# Calculated ionisation energy and mean nearest-neighbour distance for films that contain lead

Calculations with PBEsol in GPAW supplied the ionisation energy and mean nearest-neighbour distance shown for the 16 films that contain lead in this table.

| crystal | crystal structure | film | ionisation energy (eV) | mean nearest-neighbour distance (Å) |
|---|---|---|---|---|
| YVPb2O6(010) | Amm2 | 9.3 Å | 6.084 | 1.970 |
| SnPbF4(001) | – | 8 Å, Sn at the surface | 6.363 | 2.273 |
| ZnPbPF(100) | P4/nmm | 4.0 Å | 4.499 | 2.296 |
| CdPb2S3(100) | Immm | 4.0 Å | 4.887 | 2.549 |
| PbClF(100) | P4/nmm | 10.2 Å | 6.362 | 2.582 |
| PbSnS2(110) | P4/mmm | 5.9 Å | 4.304 | 2.592 |
| Ge2SnPb(100) | Pmn2_1 | 4.4 Å | 4.468 | 2.656 |
| SnPb2S3(100) | Immm | 8.3 Å | 4.472 | 2.664 |
| SnPbSeS(11-20) | R3m | 12.6 Å | 4.682 | 2.696 |
| CdPbTeSe(11-20) | P3m1 | 11.6 Å | 4.844 | 2.714 |
| PbSe(001) | rock salt | 12.4 Å | 4.435 | 2.859 |
| Cd2Pb3Te5(100) | C2/m | 6.4 Å | 4.713 | 2.870 |
| CsPbBr3(010) | Pnma | 4.5 Å | 6.345 | 2.915 |
| Pb2TeS(010) | – | 8 Å, S at the surface | 4.802 | 2.937 |
| PbTe(110) | rock salt | 4.6 Å | 4.686 | 3.006 |
| CsPbI3(010) | Pnma | 9.5 Å | 5.666 | 3.179 |

Plotted against each other, the mean nearest-neighbour distance and the ionisation energy of these crystals scatter without a clear trend.